### Calculated formation energy and density of crystals that contain lithium

Below are 7 crystals that contain lithium. For each, formation energy and density were calculated with PW91, using Quantum ESPRESSO.

| crystal | structure | formation energy (eV/atom) | density (g/cm³) |
|---|---|---|---|
| LiBeSb | P6_3mc | -0.279 | 4.48 |
| Li2InRh | F-43m | -0.384 | 6.09 |
| Na2LiInP2 | P-4m2 | -0.504 | 3.02 |
| LiAg2Ge | Heusler | -0.169 | 7.36 |
| LiRh2Si2 | P4/mbm | -0.739 | 6.51 |
| LiZnSb | P6_3mc | -0.386 | 5.21 |
| Li3In2 | R-3m | -0.323 | 4.30 |

The formation energy varies without clear relation to the density. Of the crystals in the table, 3 contain indium. Mean density of this group: 4.47 g/cm³. Mean density of the others: 5.89 g/cm³. The density is highest for LiAg2Ge (7.36 g/cm³) and lowest for Na2LiInP2 (3.02 g/cm³).